The table contains 10 crystals of space group R3m together with their minimum direct gaps, which were calculated with r2SCAN0 in VASP. The crystal structures used here had been relaxed beforehand with PBE+D3(BJ). The mean atomic mass in the table was not a result of the calculations but followed directly from the formula of each crystal.

\begin{tabular}{lrr}
\hline
crystal & mean atomic mass (u) & minimum direct gap (eV) \\
\hline
Bi2Te2Se & 150.43 & 1.49 \\
BiSbTe3 & 142.71 & 0.90 \\
Sb2Te2Se & 115.54 & 0.84 \\
ZnCdAsI & 94.90 & 1.40 \\
ScAsTe2Se & 90.81 & 0.92 \\
AsPTe2Se & 88.01 & 1.21 \\
BiSbS3 & 85.38 & 1.54 \\
Sc2Te2Se & 84.82 & 2.85 \\
ZnCdAsBr & 83.15 & 0.74 \\
ZnCdAsCl & 72.04 & 0.48 \\
\hline
\end{tabular}

Sc2Te2Se came out with the largest minimum direct gap, 2.85 eV, and ZnCdAsCl with the smallest minimum direct gap, 0.48 eV. The minimum direct gap and the mean atomic mass did not appear to be related in any clear way. Going down the group in the series ZnCdAsCl 0.48 eV, ZnCdAsBr 0.74 eV, ZnCdAsI 1.40 eV, the minimum direct gap rose each time.